Using ABINIT 10.8.3 and the revPBE method, we computed the band gaps for 19 crystals that contain oxygen, and the table gathers them in one place. These calculations start from structures that had already been relaxed, using PBEsol rather than the method applied here. One column is different in kind: the mean atomic mass is simply worked out from the formula of each crystal.

\begin{tabular}{lrrr}
\hline
crystal & structure & mean atomic mass (u) & band gap (eV) \\
\hline
Al2SiO5 & Cmcm & 20.3 & 5.8 \\
TiO2 & Fd-3m & 26.6 & 3.4 \\
Mg3CdO4 & Pm-3m & 31.2 & 1.2 \\
Nb2O5 & I4/mmm & 38.0 & 1.1 \\
SrFeO3 & cubic perovskite & 38.3 & 0.0 \\
K2TaNbO6 & P4/mmm & 44.8 & 1.7 \\
BaNi2Sb2O8 & R-3 & 48.2 & 0.4 \\
Y2TaNbO8 & P-4m2 & 48.3 & 2.0 \\
SnO2 & P4\_2/mnm & 50.2 & 1.1 \\
SnO2 & fluorite & 50.2 & 0.2 \\
SrSnO3 & cubic perovskite & 50.9 & 1.5 \\
Ba2ZrTiO6 & P4mm & 51.0 & 2.5 \\
LaYO3 & P3m1 & 55.2 & 4.2 \\
ZrHf3O8 & P-42m & 62.9 & 4.5 \\
ZrTiPb2O6 & P4mm & 64.9 & 2.5 \\
Hf3SnO8 & P-43m & 65.2 & 4.1 \\
LuTaO4 & P-4m2 & 70.0 & 2.0 \\
WO2 & rutile & 71.9 & 0.0 \\
Ba3SeO2 & I4/mmm & 87.2 & 1.8 \\
\hline
\end{tabular}

Knowing the band gap of a crystal here tells us little about its mean atomic mass.